For 17 crystals that contain rhodium, the elastic constant C12, elastic constant C11 and elastic constant C13 were calculated with MACE-MPA-0 using MACE. The results are given below.

| crystal | structure | C12 (GPa) | C11 (GPa) | C13 (GPa) |
|---|---|---|---|---|
| Al6RhIr5 | P4/mmm | 195.53 | 368.02 | 198 |
| Mn2Ni3Rh3 | P-4m2 | 156.63 | 282.26 | 145 |
| Cu2PtRh | P3m1 | 154.92 | 303.55 | 107 |
| Ga2Fe3Co3Rh2 | P4mm | 149.97 | 270.85 | 158 |
| TaAlCoRh | P4mm | 139.99 | 331.22 | 178 |
| NbRh | P4/mmm | 133.03 | 343.93 | 148 |
| Al7Rh3WMo | P312 | 129.49 | 236.92 | 106 |
| ScRh5 | P6/mmm | 128.62 | 242.90 | 116 |
| HfRhSi | P-62m | 122.10 | 293.01 | 157 |
| TiAl2Rh | P4/mmm | 119.05 | 200.19 | 146 |
| Zr2AuRhSn2 | R3m | 86.55 | 185.23 | 79 |
| Hf2Al3Rh | R-3m | 84.86 | 233.81 | 90 |
| Sr3Rh2O7 | I4/mmm | 80.92 | 196.29 | 86 |
| In3Rh2 | P-3m1 | 68.37 | 150.64 | 62 |
| BaSrRhO4 | I4mm | 66.72 | 166.52 | 61 |
| Al4CoRh | P4/mmm | 53.17 | 249.94 | 72 |
| Rb4AuRhC4 | P-3m1 | 19.86 | 39.29 | 8 |

Where the elastic constant C13 is higher, the elastic constant C11 is usually higher as well. The tendency does not hold for TiAl2Rh and Al4CoRh. Although TiAl2Rh has the higher elastic constant C13, 146 GPa compared with 72 GPa, its elastic constant C11 of 200.19 GPa is lower than the 249.94 GPa of Al4CoRh.